The surface energy, work function and density of states near the Fermi level of 15 films with (110) faces are given below. Each value is a calculated result. The calculations used PBEsol in Quantum ESPRESSO.

| crystal | crystal structure | film | surface energy (J/m²) | work function (eV) | DOS within 0.2 eV of the Fermi level (states/eV per atom) |
|---|---|---|---|---|---|
| W(110) | bcc | 9.0 Å | 3.6 | 4.964 | 0.70 |
| Nb3Mo4(110) | C2/m | 4.4 Å | 3.1 | 4.353 | 1.25 |
| Mo(110) | bcc | 4.4 Å | 3.0 | 4.474 | 1.05 |
| CoNiW2(110) | Pmmm | 4.3 Å | 2.8 | 4.960 | 1.24 |
| VNi2(110) | Immm | 8.1 Å | 2.6 | 5.002 | 1.21 |
| TiV2W(110) | Heusler | 6.5 Å | 2.6 | 4.760 | 1.57 |
| CoNiSi2(110) | Pmc2_1 | 8.2 Å | 2.0 | 4.538 | 0.42 |
| MoAs(110) | I4_1md | 7.1 Å | 1.8 | 4.381 | 0.97 |
| NiGe(110) | Pnma | 8.7 Å | 1.8 | 4.558 | 0.46 |
| Nb2CN(110) | P4/mmm | 6.6 Å | 1.6 | 3.505 | 0.54 |
| MnNiSb(110) | half-Heusler | 6.2 Å | 1.4 | 4.537 | 0.40 |
| ScCd(110) | CsCl type | 14.8 Å | 1.3 | 3.947 | 1.27 |
| YBi(110) | rock salt | 13.2 Å | 1.0 | 3.887 | 0.27 |
| LaMg3(110) | Fm-3m | 7.9 Å | 0.9 | 3.609 | 0.84 |
| LiMgSn(110) | half-Heusler | 9.0 Å | 0.5 | 3.835 | 0.58 |

The surface energy ranges from 0.5 J/m² to 3.6 J/m². The low end is LiMgSn(110). The high end is W(110). The work function mostly grows with the surface energy. A few crystals may break this pattern. Nb3Mo4(110) and NiGe(110) go against this tendency. Nb3Mo4(110) has the higher surface energy, 3.1 J/m² against 1.8 J/m². Yet its work function is smaller, 4.353 eV against 4.558 eV. Among the crystals here, 3 contain tungsten. For these, the surface energy averages 3.0 J/m². For all others it averages 1.8 J/m².